Using UPET 0.3.1 and PET-OMat-S, we calculated the distance to the site's neighbours and change in volume per atom for 11 point defects in crystals that contain gallium, and the table shows the results.

```
crystal,crystal structure,defect,mean distance to neighbours (Å),change in volume (%)
AlGaB2N4,R3m,"Ge-doped, cell of 32 atoms",1.827,-1.0
NbGa2SbO8,Cm,"Si-doped, cell of 48 atoms",1.927,-1.1
Al4GaInN6,P3m1,"Ti-doped, cell of 48 atoms",1.955,0.8
AlGa5N6,Cm,20% Zn,2.028,1.0
Al3Ga3PN5,P3m1,"Mg-doped, cell of 36 atoms",2.114,1.2
Ga3InN4,Pmn2_1,16.7% Sn,2.136,5.5
Al3Ga2InAs6,P3m1,16.7% C,2.272,-8.4
MnGa4,Im-3m,"Zn-doped, cell of 30 atoms",2.491,-0.2
Al2Ga2InSb5,R3m,6.67% Ge,2.513,-1.5
Ga3Ru,P4_2/mnm,8.33% Pb,2.706,3.2
Mg4GaBi,R-3m,"Al-doped, cell of 24 atoms",3.088,-0.7
```

No crystal in the table exceeds the distance to the site's neighbours of Al-doped Mg4GaBi, at 3.088 Å, and none falls below that of Ge-doped AlGaB2N4, at 1.827 Å. Sorting the crystals by change in volume per atom does not bring any clear order to their distances to the site's neighbours.